Here we compare 9 films that contain gallium. We calculate their electron affinity and band gap with LDA, using Quantum ESPRESSO 7.5. The calculations start from crystal structures that PBEsol has already relaxed.

```
crystal	crystal structure	film	electron affinity (eV)	band gap (eV)
Al2Ga4Sb3As3(11-20)	–	8 Å, Sb at the surface	4.27	0.427
Al4GaP5(11-20)	R3m	7.7 Å	4.62	1.232
GaIn4As4P(100)	I-4m2	8.4 Å	4.32	0.780
AlGaSi2O7(001)	–	9 Å, Ga at the surface	3.10	3.989
GaBP2(11-20)	P3m1	7.0 Å	4.50	0.863
AlGa2As3(11-20)	–	8 Å, As at the surface	4.33	0.973
GaInO3(100)	C2/m	12.7 Å	5.30	1.759
Ga3As2P(10-10)	–	10 Å, P at the surface	4.40	1.000
GaAs(10-10)	–	10 Å, As at the surface	4.25	0.877
```

We see no clear link between the band gap and the electron affinity here.